### Results on lattice parameter a, formation energy and density for crystals of space group Pmmm that contain nitrogen

The table below lists the lattice parameter a, formation energy and density of 10 crystals of space group Pmmm that contain nitrogen, as calculated with PET-OMat-S in UPET 0.3.1. These calculations leave open whether all of the crystals can actually be made, and some of them have so far existed only on paper.

```
crystal    a (Å)  formation energy (eV/atom)  density (g/cm³)
Zr5HfN6     3.24                     -1.8173            8.250
Zr5TiN6     3.21                     -1.7828            6.919
Zr5CrN6     3.20                     -1.5507            7.015
Y2ScAl3N6   3.19                     -1.1817            4.653
YAl2N3      3.09                     -1.0990            4.705
Sc2GaInN4   3.17                     -0.8645            5.938
Hf2RuSiN4   3.02                     -0.8258           10.523
Hf2RuWN4    3.15                     -0.7294           13.323
VCr3N4      2.93                     -0.5907            6.232
YGa3N4      3.13                     -0.3692            6.563
```

Crystals with a larger lattice parameter a tend to have a lower formation energy, although the relation is not strict. Hf2RuWN4 and YAl2N3 form an exception: the larger lattice parameter a belongs to Hf2RuWN4 (3.15 Å, compared with 3.09 Å), whereas its formation energy (-0.7294 eV/atom) is higher than that of YAl2N3 (-1.0990 eV/atom).

The largest lattice parameter a in the table belongs to Zr5HfN6 (3.24 Å), the smallest to VCr3N4 (2.93 Å). The 3 crystals that contain zirconium have a mean lattice parameter a of 3.22 Å, compared with 3.10 Å for the others.